Below are 9 point defects in crystals that contain antimony. We calculated their maximum gap near the Fermi level and change in volume per atom with rev-vdW-DF2, using VASP.

<table>
<tr><th>crystal</th><th>crystal structure</th><th>defect</th><th>max. gap near the Fermi level (eV)</th><th>change in volume (%)</th></tr>
<tr><td>SnSb2Te4</td><td>R-3m</td><td>6.25% P</td><td>0.27</td><td>-2.725</td></tr>
<tr><td>Bi3SbTe6</td><td>R3m</td><td>5.56% As</td><td>0.21</td><td>-1.753</td></tr>
<tr><td>GeBiSbS4</td><td>R3m</td><td>Pb-doped, cell of 28 atoms</td><td>0.27</td><td>0.445</td></tr>
<tr><td>Ge2Sb2Te5</td><td>P-3m1</td><td>20% Br</td><td>0.56</td><td>0.605</td></tr>
<tr><td>ScGe2SbTe5</td><td>P3m1</td><td>In-doped, cell of 36 atoms</td><td>0.22</td><td>0.808</td></tr>
<tr><td>GeBiSb3Te7</td><td>P3m1</td><td>14.3% Br</td><td>0.22</td><td>0.947</td></tr>
<tr><td>Sc2GeSb2Se7</td><td>P-3m1</td><td>4.76% I</td><td>0.57</td><td>1.359</td></tr>
<tr><td>GeSb2Te3S</td><td>R3m</td><td>Cl-doped, cell of 28 atoms</td><td>0.22</td><td>1.536</td></tr>
<tr><td>GeSb2S4</td><td>R3m</td><td>B-doped, cell of 28 atoms</td><td>0.29</td><td>1.887</td></tr>
</table>

Knowing the change in volume per atom of a crystal in this table does not help you guess its maximum gap near the Fermi level. Take the 3 crystals that contain sulfur. On average, their change in volume per atom is 1.289 %. The other crystals average -0.127 %.